Listed below are the estimated Vickers hardness and minimum optical phonon frequency of 11 crystals of space group R3m. The numbers come from calculations with MACE-MPA-0 as the method and MACE as the code.

| crystal | estimated Vickers hardness (GPa) | min. optical phonon at Γ (cm⁻¹) |
|---|---|---|
| SiGe9 | 6.52 | 49.03 |
| Ga5P4N | 5.89 | 53.26 |
| Al5As4P | 5.53 | 54.21 |
| Al2Ga3SbP4 | 5.42 | 42.95 |
| Ga3In2P5 | 5.32 | 44.62 |
| Al4SbAsP2 | 5.15 | 53.86 |
| Al7Sb3P4 | 4.71 | 34.97 |
| Si5Sn3 | 3.87 | 46.60 |
| Ga2InB2Sb5 | 3.38 | 30.43 |
| In7As6P | 3.25 | 23.47 |
| In4SbP2N | 2.90 | 31.10 |

As a rule, where the estimated Vickers hardness is higher, the minimum optical phonon frequency is higher too. The tendency does not hold for SiGe9 compared with Al5As4P. With 6.52 GPa its estimated Vickers hardness is higher than the 5.53 GPa of Al5As4P, while its minimum optical phonon frequency of 49.03 cm⁻¹ is lower than 54.21 cm⁻¹. Another case of this kind involves Al2Ga3SbP4 and Al4SbAsP2. Although Al2Ga3SbP4 has the higher estimated Vickers hardness of the two, 5.42 GPa compared with 5.15 GPa, its minimum optical phonon frequency of 42.95 cm⁻¹ is lower than the value of 53.86 cm⁻¹ found for Al4SbAsP2. The minimum optical phonon frequency spans from 23.47 cm⁻¹ for In7As6P to 54.21 cm⁻¹ for Al5As4P.